Here are 13 crystals of space group Pm-3m with their volume per atom and density. The values come from PET-OMat-S calculations run in UPET. No calculation is behind the mean atomic mass. It is read off the formula.

```
crystal   volume per atom (Å³)  density (g/cm³)  mean atomic mass (u)
Hg3PbTe4                 30.88              8.9                164.92
ZnBi3N                   24.26              9.7                141.27
Gd3InN                   23.37              8.5                120.12
Ag3SbTe4                 26.76              7.4                119.47
As                       20.38              6.1                 74.92
La3YN4                   17.77              6.6                 70.21
K3AuO                    30.09              3.6                 66.05
Zr3NbN4                  11.84              7.4                 52.83
Co3AlB                   10.65              6.7                 42.92
Mg3ZnN                   15.73              3.2                 30.46
Na3LiCl4                 21.83              2.1                 27.21
Na4ClF3                  16.07              2.4                 23.05
ScAl3N4                   9.39              4.0                 22.74
```

As a rule, though with exceptions, the density is higher where the mean atomic mass is higher. As and Zr3NbN4 go against this. As has the higher mean atomic mass of the two (74.92 u against 52.83 u), yet its density is lower: 6.1 g/cm³ against 7.4 g/cm³. Why is As less dense than Zr3NbN4 when its atoms are heavier? They take up more room, 20.38 Å³ per atom compared with 11.84 Å³. Since density is the mean atomic mass divided by the volume per atom, that is enough to explain it.